**Computed volume per atom and density for crystals of space group Pn-3m**

The table below collects the volume per atom and density for 9 crystals of space group Pn-3m, computed with r2SCAN in the unnamed code. As for the mean atomic mass, that's read straight off the formula rather than computed.

```
crystal,mean atomic mass (u),volume per atom (Å³),density (g/cm³)
Li2S,15,23.8,1.1
TiH2,17,9.8,2.8
SrY2,88,37.4,3.9
TaSi2,79,29.7,4.4
SnSb2,121,43.7,4.6
CdO2,48,17.1,4.7
Zr2O,66,19.0,5.8
Cu2O,48,12.8,6.2
Pb2O,143,26.4,9.0
```

Of all the crystals here, SnSb2 gives the largest volume per atom, 43.7 Å³, and TiH2 the smallest volume per atom, 9.8 Å³. There's a trend here: go to a larger volume per atom and the mean atomic mass tends to be higher too. One exception is Li2S against Cu2O: Li2S has the larger volume per atom (23.8 Å³ against 12.8 Å³), yet its mean atomic mass is lower, 15 u against 48 u. Averaging the volume per atom over the 4 crystals that contain oxygen gives 18.8 Å³. Over the others it gives 28.9 Å³.